For this exercise, 12 point defects in crystals that contain germanium were calculated with PBEsol in the unnamed code, and the table gives their outward shift of the neighbours, defect formation energy and maximum shift of a host atom.

| crystal | crystal structure | defect | mean outward shift of neighbours (Å) | defect formation energy (eV) | max. shift of a host atom (Å) |
|---|---|---|---|---|---|
| GeO2 | P3_121 | Ge vacancy, cell of 26 atoms | -0.21 | 12.065 | 0.6 |
| Li4Cd2SiGeO8 | Pm | Li vacancy (site 1 of 2), cell of 31 atoms | 0.15 | 5.381 | 0.2 |
| SrNi2Ge | P6_3/mmc | Sr vacancy, cell of 31 atoms | 0.00 | 2.886 | 0.2 |
| Ni8Si3Ge | Pm | Si vacancy (site 3 of 3), cell of 23 atoms | -0.04 | 2.488 | 0.5 |
| Si3Ge4Sn | I2_12_12_1 | Si vacancy (site 1 of 3), cell of 31 atoms | -0.28 | 2.298 | 0.4 |
| Si5Ge7Sn2 | Imm2 | Ge vacancy (site 2 of 4), cell of 27 atoms | -0.46 | 1.728 | 1.9 |
| Cs2HgGeCl6 | Amm2 | Cl vacancy (next to 1 Ge and 1 Hg), cell of 29 atoms | -0.05 | 1.599 | 0.3 |
| Fe6Ge2B | P-62m | Fe-on-Ge antisite, cell of 27 atoms | 0.01 | 1.353 | 0.2 |
| FeGe | P2_13 | Fe vacancy, cell of 31 atoms | -0.04 | 0.614 | 0.1 |
| Si2GeSnC2 | I-4m2 | Ge-on-Sn antisite, cell of 30 atoms | -0.15 | -0.543 | 0.2 |
| WSiGe | Amm2 | Si-on-Ge antisite (next to 2 Ge, 3 Si and 5 W), cell of 24 atoms | -0.02 | -0.589 | 0.0 |
| SiGe4SnN8 | I-4 | Si-on-Ge antisite, cell of 28 atoms | -0.09 | -2.319 | 0.1 |

Crystals with a higher defect formation energy mostly have a larger maximum shift of a host atom as well. Check the Li vacancy in Li4Cd2SiGeO8 and the Ge vacancy in Si5Ge7Sn2 for yourself. The Li vacancy in Li4Cd2SiGeO8 has the higher defect formation energy (5.381 eV, against 1.728 eV for the Ge vacancy in Si5Ge7Sn2), yet its maximum shift of a host atom (0.2 Å) is smaller than that of the Ge vacancy in Si5Ge7Sn2 (1.9 Å). The largest maximum shift of a host atom in the table is that of the Ge vacancy in Si5Ge7Sn2, at 1.9 Å. At the other end stands the Si-on-Ge antisite in WSiGe, with 0.0 Å.

The defects are neutral, and their energies are for atoms exchanged with the pure elements.